In this example we computed the electronic permittivity and lattice parameter c of 9 crystals of space group R-3c. Every calculation used r2SCAN and was run in the unnamed code.

```
crystal,electronic relative permittivity,c (Å)
In2O3,4.5,14.56
Al2O3,3.1,13.00
Mg3N2,5.4,14.28
BaSnO3,4.3,14.31
Ca3N2,6.0,16.51
Lu2S3,5.8,18.19
TaHO3,6.0,14.30
Ga2O3,4.0,13.44
ScF3,2.1,13.96
```

The lattice parameter c and the electronic permittivity tended to move together. Crystals whose lattice parameter c was larger mostly had an electronic permittivity that was higher. The trend breaks for In2O3 and TaHO3. Although the lattice parameter c of In2O3 is larger (14.56 Å, compared with 14.30 Å for TaHO3), the electronic permittivity of In2O3 is lower (4.5, compared with 6.0).